# Change in volume per atom and distance to the site's neighbours of point defects in crystals that contain cadmium

Each of the 15 point defects in crystals that contain cadmium in this table has its change in volume per atom and distance to the site's neighbours given, calculated with WC in SIESTA 5.4.2.

```
crystal     crystal structure                      defect  change in volume (%)  mean distance to neighbours (Å)
ZnCdC2O6                  R-3                    12.5% Ga                   2.5                            1.802
SrCdF4                   R-3m  Sc-doped, cell of 24 atoms                  −2.0                            2.170
Zn2CdS3                  P3m1  Cu-doped, cell of 24 atoms                  −3.2                            2.260
ZnCd4Se2S3                R3m                    8.33% Al                  −0.2                            2.318
Zn4CdS5                 I-4m2                      25% Li                   1.3                            2.444
ZnCd4Se5                I-4m2                       10% P                  −1.5                            2.503
CdO                 rock salt                    12.5% As                   8.7                            2.541
Cd5Te4S                   R3m  As-doped, cell of 30 atoms                  −1.6                            2.570
CdHg4S5                  Imm2                      20% As                   1.5                            2.608
Li2ZnCdP2               P-4m2                    6.25% Pb                   3.9                            2.737
CdTe                 wurtzite                      25% Al                  −1.8                            2.741
Cd2HgTe3                 P3m1                    12.5% Ga                   0.3                            2.770
Li2CdAu               Heusler                      25% Hg                   1.8                            2.771
HgCdTe2                   R3m                    14.3% In                   1.1                            2.889
Li6Tl5Cd                 P3m1                    16.7% Al                   1.1                            2.999
```

The change in volume per atom and the distance to the site's neighbours vary here without any clear connection. The change in volume per atom ranges from −3.2 % for Cu-doped Zn2CdS3 up to 8.7 % for CdO with 12.5% As.